Below are 6 films with (10-11) faces that contain silver with their density of states near the Fermi level, work function, surface energy and mean nearest-neighbour distance. We computed them with PBEsol, using the unnamed code.

```
crystal        crystal structure    film  DOS within 0.2 eV of the Fermi level (states/eV per atom)  work function (eV)  surface energy (J/m²)  mean nearest-neighbour distance (Å)
Ag2Pd7(10-11)              P-31m  10.6 Å                                                       1.51                4.95                    1.8                                 2.69
ThAg2(10-11)              P6/mmm  10.3 Å                                                       0.84                3.60                    1.2                                 2.88
Ag(10-11)               P6_3/mmc   4.2 Å                                                       0.29                4.67                    1.1                                 2.80
Ag4Te3(10-11)               R-3m   7.2 Å                                                       0.46                5.06                    0.2                                 2.67
Ag3Au2(10-11)               R-3m   9.9 Å                                                       0.31                4.70                    1.2                                 2.81
AgAu4(10-11)                R-3m   5.0 Å                                                       0.30                5.15                    1.1                                 2.75
```

A larger mean nearest-neighbour distance tends to go with a smaller work function. Not all crystals follow this. Ag3Au2(10-11) has a larger mean nearest-neighbour distance than Ag(10-11), 2.81 Å against 2.80 Å. Its work function, 4.70 eV, is still larger than the 4.67 eV of Ag(10-11). Across the table, the mean nearest-neighbour distance ranges from 2.67 Å for Ag4Te3(10-11) to 2.88 Å for ThAg2(10-11).